Table of surface energy and work function: films with (11-20) faces

Here we compare 7 films with (11-20) faces by their surface energy and work function. The values are not measured but calculated, with PBE in Quantum ESPRESSO 7.5.

```
crystal	crystal structure	film	surface energy (J/m²)	work function (eV)
ZrHfC2(11-20)	R-3m	6.6 Å	3.3	3.20
TiWC(11-20)	P3m1	7.5 Å	3.3	3.65
Zr2Co2SbP(11-20)	R3m	8.3 Å	1.8	3.78
NbSiC2(11-20)	P3m1	6.4 Å	1.7	3.97
AgAu(11-20)	R-3m	5.9 Å	0.9	4.53
HfGaAu(11-20)	P-6m2	8.9 Å	1.5	4.56
RhGe(11-20)	wurtzite	3.7 Å	0.3	4.78
```

Among the crystals listed, 3 contain carbon. Their surface energy averages 2.8 J/m², compared with 1.1 J/m² for the others. On the whole, the work function is smaller where the surface energy is higher, though the tendency is not without exceptions. An exception is HfGaAu(11-20): its surface energy is higher than that of AgAu(11-20) (1.5 J/m² against 0.9 J/m²), yet its work function is larger (4.56 eV against 4.53 eV).